**Density, mean nearest-neighbour distance and Fermi velocity of crystals that contain beryllium**

Here we have 7 crystals that contain beryllium, and for each one the table lists the density, mean nearest-neighbour distance and Fermi velocity, which we calculated with PBE in GPAW.

| crystal | density (g/cm³) | mean nearest-neighbour distance (Å) | mean Fermi velocity (×10⁵ m/s) |
|---|---|---|---|
| Be2B (antifluorite) | 1.99 | 1.98 | 9.569 |
| BeCo (CsCl type) | 6.42 | 2.25 | 3.455 |
| BeNi (CsCl type) | 6.28 | 2.27 | 4.460 |
| BeCo2Si (Heusler) | 6.63 | 2.33 | 3.113 |
| Be2Sn (antifluorite) | 4.63 | 2.52 | 6.982 |
| BeTe (rock salt) | 5.91 | 2.68 | 6.770 |
| BeTe (NiAs type) | 5.89 | 2.68 | 5.624 |

Among these crystals, Be2B has the highest Fermi velocity, 9.569 ×10⁵ m/s, while BeCo2Si has the lowest, 3.113 ×10⁵ m/s. Now compare Fermi velocity with density: crystals with a higher Fermi velocity mostly have a lower density. Against the trend, BeTe (rock salt) has a higher Fermi velocity than BeTe (NiAs type), 6.770 ×10⁵ m/s against 5.624 ×10⁵ m/s, and a density that is higher, 5.91 g/cm³ against 5.89 g/cm³.